I used VASP with PBE to calculate the density and lattice parameter a of 10 crystals with the cubic Laves structure. The table collects the results. Unlike the other columns, the mean atomic mass comes from the formula, not from the calculations.

```
crystal  density (g/cm³)  a (Å)  mean atomic mass (u)
LiGa2               4.40   7.62                  48.8
Sr2Be               2.53   9.88                  61.4
Rb2Na               1.39  12.30                  64.6
Zr2Nb               7.08   8.02                  91.8
YbNi2              11.03   7.05                  96.8
RbCd2               5.00   9.38                 103.4
LiOs2              13.48   7.25                 129.1
MgTl2               7.74   9.06                 144.4
SrPb2               7.72   9.52                 167.3
Os2W               20.07   7.20                 188.1
```

Crystals with a higher density mostly have a higher mean atomic mass as well. The tendency does not hold for LiGa2 and Rb2Na. The density of LiGa2 is higher (4.40 g/cm³ against 1.39 g/cm³), but its mean atomic mass (48.8 u) is lower than that of Rb2Na (64.6 u).

I find Rb2Na to be less dense than LiGa2 despite its heavier atoms. Each atom occupies more space (77.5 Å³ against 18.4 Å³), and that accounts for the difference. The density of Os2W, 20.07 g/cm³, is the highest in the table, and that of Rb2Na, 1.39 g/cm³, is the lowest.

Because PBE usually overestimates volumes slightly, the densities given here are likely slightly below measured values.